Crystals of three elements compared by maximum atomic spin moment and volume per atom

The values in the following table, the maximum atomic spin moment and volume per atom of 9 crystals of three elements, were obtained from PBE calculations in VASP. Only the mean atomic mass is not a calculated result. It is obtained from the formula.

| crystal | structure | max. spin moment of an atom (μB) | mean atomic mass (u) | volume per atom (Å³) |
|---|---|---|---|---|
| Mn2HgTe3 | Imm2 | 4.29 | 116 | 33.46 |
| LuCrSn | Pnma | 3.34 | 115 | 22.37 |
| CoAgRu2 | P6/mmm | 2.17 | 92 | 16.95 |
| AlCoMo6 | Pm-3 | 0.45 | 83 | 14.94 |
| LaMnGe3 | P6_3/mmc | 2.31 | 82 | 19.29 |
| Mg3NiBi | P4_2/mnm | 0.00 | 68 | 21.52 |
| AlNi4Ge | Pmc2_1 | 0.00 | 56 | 11.66 |
| V2AgB2 | Cmcm | 0.00 | 46 | 10.89 |
| Ti2Al3Ni | P6_3/mmc | 0.00 | 39 | 14.92 |

- Crystals with a higher mean atomic mass tend to have a larger maximum atomic spin moment as well.
- Not every pair fits, however. Compared with LaMnGe3, CoAgRu2 has the higher mean atomic mass, 92 u against 82 u, and still its maximum atomic spin moment of 2.17 μB is smaller than the 2.31 μB of LaMnGe3.
- For AlCoMo6 and LaMnGe3, the mean atomic masses nearly agree at 83 u and 82 u, while the maximum atomic spin moments, 0.45 μB and 2.31 μB, are clearly apart.
- The 3 crystals that contain nickel have a mean maximum atomic spin moment of 0.00 μB, against 2.09 μB for the others.